The table lists the band gap, bulk modulus, lattice parameter a and longitudinal speed of sound of 7 crystals with the half-Heusler structure, all calculated with rSCAN in GPAW.

\begin{tabular}{lrrrr}
\hline
crystal & band gap (eV) & bulk modulus (GPa) & a (Å) & longitudinal speed of sound (km/s) \\
\hline
TiNiSn & 0.5 & 137.8 & 5.90 & 5.740 \\
TiPdGe & 0.8 & 149.2 & 5.91 & 5.534 \\
TiNiGe & 0.8 & 161.8 & 5.61 & 6.539 \\
LiZnAs & 1.2 & 60.9 & 5.91 & 5.097 \\
LiZnP & 1.6 & 70.8 & 5.70 & 6.316 \\
RbKTe & 2.3 & 13.2 & 8.37 & 2.714 \\
NaLiS & 3.7 & 34.8 & 6.18 & 5.606 \\
\hline
\end{tabular}

Crystals with a higher longitudinal speed of sound mostly have a smaller lattice parameter a. The tendency fails for NaLiS against LiZnAs: the longitudinal speed of sound of NaLiS is higher (5.606 km/s versus 5.097 km/s), and still its lattice parameter a is larger (6.18 Å versus 5.91 Å).